## Films that contain selenium: mean nearest-neighbour distance and surface energy

For 7 films that contain selenium, we collect here the mean nearest-neighbour distance and surface energy as obtained from r2SCAN+rVV10 calculations carried out in the unnamed plane-wave code.

| crystal | crystal structure | film | mean nearest-neighbour distance (Å) | surface energy (J/m²) |
|---|---|---|---|---|
| Pb3SeS2(010) | Immm | 6.0 Å | 2.70 | 0.27 |
| Cu4SeO(110) | P-43m | 9.9 Å | 1.97 | 0.45 |
| SnPb2Te2Se(10-10) | P-3m1 | 11.8 Å | 2.99 | 0.50 |
| PbSe2(100) | I4/mcm | 6.4 Å | 2.60 | 0.50 |
| SnPb2Se3(11-20) | P-3m1 | 6.4 Å | 2.89 | 0.67 |
| Zn4TeSe2S(100) | I-42m | 14.2 Å | 2.35 | 1.04 |
| FeAsSe(010) | P2_1/c | 14.5 Å | 2.30 | 1.41 |

Among these crystals, FeAsSe(010) has the highest surface energy, at 1.41 J/m², while Pb3SeS2(010) has the lowest, at 0.27 J/m². There is no evident connection here between the mean nearest-neighbour distance and the surface energy. For the 4 entries that contain lead, the mean surface energy comes to 0.48 J/m². The other entries average 0.97 J/m².